For 9 films with (100) faces that contain carbon, the mean nearest-neighbour distance and surface energy given below were calculated with PET-OMat-S using UPET.

| crystal | crystal structure | film | mean nearest-neighbour distance (Å) | surface energy (J/m²) |
|---|---|---|---|---|
| ZrHfC(100) | Pmn2_1 | 6.6 Å | 2.17 | 2.3 |
| Ti4CN(100) | I-4m2 | 6.2 Å | 2.05 | 1.8 |
| Si3Pb2C5(100) | C2 | 15.0 Å | 1.93 | 1.4 |
| Si3GeC2(100) | I-4m2 | 6.6 Å | 1.95 | 1.2 |
| Sc3CoC4(100) | Immm | 5.1 Å | 1.83 | 1.8 |
| Zr4As4C(100) | I4/mmm | 4.6 Å | 2.44 | 0.6 |
| Ge3C(100) | P-4m2 | 12.7 Å | 2.16 | 0.6 |
| Nb2CN(100) | Imm2 | 4.5 Å | 2.11 | 2.6 |
| YNi2B2C(100) | I4/mmm | 5.3 Å | 1.83 | 2.1 |

Sorting the crystals by surface energy gives no clear pattern in their mean nearest-neighbour distance.